## Calculated elastic constant C44 and minimum optical phonon frequency of crystals of three elements

The following table gives the elastic constant C44 and minimum optical phonon frequency of 8 crystals of three elements. Every value in it was calculated with PET-OMat-S in UPET.

| crystal | structure | C44 (GPa) | min. optical phonon at Γ (cm⁻¹) |
|---|---|---|---|
| In2Ni2Pd | P3m1 | 28.91 | 55.2 |
| Zr7HfN8 | I4/mmm | 101.20 | 120.3 |
| Si5PbN8 | R-3m | 177.12 | 126.8 |
| NbCo2Mo | P4mm | 74.80 | 143.8 |
| MnGa2Fe | P4/mmm | 65.45 | 117.9 |
| CsZrCl3 | P6_3/mmc | 8.20 | −33.2 |
| Al3NiAg | P3m1 | 61.30 | 127.0 |
| CuAgPt | P3m1 | 38.18 | 65.0 |

The minimum optical phonon frequency ranges from −33.2 cm⁻¹ for CsZrCl3 up to 143.8 cm⁻¹ for NbCo2Mo. As a rough rule, the higher the minimum optical phonon frequency, the higher the elastic constant C44, with some exceptions. Compare NbCo2Mo and Si5PbN8. The minimum optical phonon frequency is 143.8 cm⁻¹ for NbCo2Mo and 126.8 cm⁻¹ for Si5PbN8, the elastic constant C44 74.80 GPa and 177.12 GPa. Here the crystal with the higher minimum optical phonon frequency has the lower elastic constant C44, contrary to the trend. Another exception I want to point out is Al3NiAg against Zr7HfN8: Al3NiAg has the higher minimum optical phonon frequency (127.0 cm⁻¹ versus 120.3 cm⁻¹), but its elastic constant C44 of 61.30 GPa is lower than the 101.20 GPa of Zr7HfN8. I would single out Si5PbN8 and Al3NiAg: close in minimum optical phonon frequency (126.8 cm⁻¹, 127.0 cm⁻¹), clearly apart in elastic constant C44 (177.12 GPa, 61.30 GPa). I follow the usual convention here and print imaginary phonon frequencies with a minus sign. Whenever one appears, the structure in this form is not stable.